## Computed band gap, effective hole mass and effective electron mass across crystals that contain silicon

Collected here are the band gap, effective hole mass and effective electron mass of 13 crystals that contain silicon, as obtained from mBJ calculations in VASP. Before these calculations, all structures were relaxed with PBEsol. As for the mean atomic mass, it follows from the formula rather than from the calculations.

```
crystal       structure  band gap (eV)  hole mass (mₑ)  electron mass (mₑ)  mean atomic mass (u)
SiC         zinc blende           2.35           0.509               0.321                  20.0
TiSi2C3            P3m1           1.61           0.825               0.650                  23.3
Mg2SiSnO6            R3           5.37           2.610               0.487                  29.1
ScInSi2O7          C2/c           5.80           3.443               0.689                  29.8
ZrSiC2              R3m           1.50           0.737               0.533                  35.8
ZrSiC2           P6_3mc           1.20           0.349               0.271                  35.8
HfZnSi2O7            C2           6.32           2.165               0.680                  37.5
YTaSi2O8          I-4m2           4.82           3.193               2.946                  37.8
HfSi2SnO8          Imm2           4.66           1.843               0.408                  40.1
Si2As2O          Cmc2_1           1.65           0.724               0.424                  44.4
ZrHfSiSnO8         Pmmm           3.09           2.963               0.668                  45.4
Hf2TiSiO8         I-4m2           4.83           6.668               2.198                  46.7
Hf2SiPbO8         I-4m2           3.43           1.605               0.863                  60.0
```

A tendency can be seen for the effective hole mass to be larger in crystals whose effective electron mass is larger. For ZrSiC2 (R3m) and HfSi2SnO8 the tendency does not hold. With 0.533 mₑ, the effective electron mass of ZrSiC2 (R3m) is larger than the 0.408 mₑ of HfSi2SnO8, yet its effective hole mass, 0.737 mₑ, is smaller than 1.843 mₑ. YTaSi2O8 has the largest effective electron mass in the table, 2.946 mₑ, and ZrSiC2 (P6_3mc) the smallest effective electron mass, 0.271 mₑ. Whether all of these crystals can actually be made is not shown by calculations of this kind, and some of them exist only on paper.